We report the calculated gap between filled and empty levels and maximum atomic spin moment of 7 point defects in crystals that contain fluorine. All values come from PBEsol+U runs in SIESTA 5.4.2. These calculations start from structures relaxed with r2SCAN.

| crystal | crystal structure | defect | gap between filled and empty levels (eV) | max. spin moment of an atom (μB) |
|---|---|---|---|---|
| NiF2 | rutile | Cu-doped, cell of 24 atoms | 2.1 | 1.76 |
| MnF2 | P4_2/mnm | Fe-doped, cell of 24 atoms | 2.0 | 4.67 |
| Rb2MnF4 | I4/mmm | Bi-doped, cell of 28 atoms | 0.7 | 4.64 |
| Ba2CuO2F | R-3m | Mg-doped, cell of 42 atoms | 0.2 | 0.33 |
| Cr2F5 | C2/c | Cr vacancy (4-fold site), cell of 27 atoms | 0.1 | 3.81 |
| MnSb2F12 | – | 16.7% Sn, sheet | 0.1 | 4.68 |
| KNiF3 | cubic perovskite | Ni vacancy, cell of 39 atoms | 0.0 | 1.75 |

Cu-doped NiF2 has the largest gap between filled and empty levels in the table at 2.1 eV, while the Ni vacancy in KNiF3 has the smallest at 0.0 eV. No consistent trend connects the gap between filled and empty levels with the maximum atomic spin moment here.